# Calculated bulk modulus and minimum optical phonon frequency of crystals of three elements

Calculations with PET-MAD-S 1.6 in UPET were carried out for 9 crystals of three elements, and the resulting bulk modulus and minimum optical phonon frequency are tabulated below.

| crystal | structure | bulk modulus (GPa) | min. optical phonon at Γ (cm⁻¹) |
|---|---|---|---|
| NaMoN3 | cubic perovskite | 154.7 | −331.8 |
| RuMoN2 | Pnnm | 290.7 | −157.2 |
| NaMoSe3 | cubic perovskite | 67.6 | −140.2 |
| KSn3P3 | Pnma | 20.4 | 16.6 |
| TaNb5Sb6 | Cm | 114.5 | 59.6 |
| Sr2AgPt | R3m | 35.5 | 66.5 |
| TiWN | P4/nmm | 217.5 | 77.0 |
| Ta3Si5Ge | C2 | 162.9 | 119.0 |
| ZrNbMo2 | P2/m | 146.0 | 131.3 |

The bulk modulus ranges from 20.4 GPa for KSn3P3 to 290.7 GPa for RuMoN2. No clear relation between the bulk modulus and the minimum optical phonon frequency can be seen in this table. For the 3 crystals that contain nitrogen, the bulk modulus averages 221.0 GPa. The remaining crystals average 91.2 GPa.

A sign convention is used for the phonon frequencies in the table: an imaginary frequency is given as a negative number. A structure with such a frequency is not stable in the form shown.